This table holds calculated distance to the site's neighbours and maximum gap near the Fermi level for 12 bromine-doped crystals. The method was rev-vdW-DF2, run in VASP 6.6.1.

```
crystal,crystal structure,defect,mean distance to neighbours (Å),max. gap near the Fermi level (eV)
GeBi2Sb2Te7,P-3m1,"Br-doped, cell of 36 atoms",3.115,0.268
PbSb2Te4,R-3m,"Br-doped, cell of 28 atoms",3.067,0.257
Ge2As2Te5,P-3m1,"Br-doped, cell of 36 atoms",3.056,0.297
SnCl2,Pnma,"Br-doped, cell of 24 atoms",3.030,2.994
GeSb2Se4,R3m,"Br-doped, cell of 28 atoms",2.856,0.227
Zr2Se3S,P3m1,"Br-doped, cell of 24 atoms",2.804,0.274
WMoTe3S,P3m1,"Br-doped, cell of 24 atoms",2.665,0.306
WMoTe3Se,P3m1,"Br-doped, cell of 24 atoms",2.658,0.471
WSeS,P-3m1,"Br-doped, cell of 24 atoms",2.656,0.360
WMoSeS3,R3m,"Br-doped, −1.5% biaxial strain in the (0001) plane, cell of 24 atoms",2.652,0.551
Mo2SeS3,P2_1/m,"Br-doped, cell of 24 atoms",2.650,0.466
WTe2,P6_3/mmc,"Br-doped, cell of 24 atoms",2.637,0.202
```

There is no clear link between distance to the site's neighbours and maximum gap near the Fermi level in this table. The mean distance to the site's neighbours is 2.654 Å for the 5 crystals that contain tungsten, and 2.940 Å for the rest.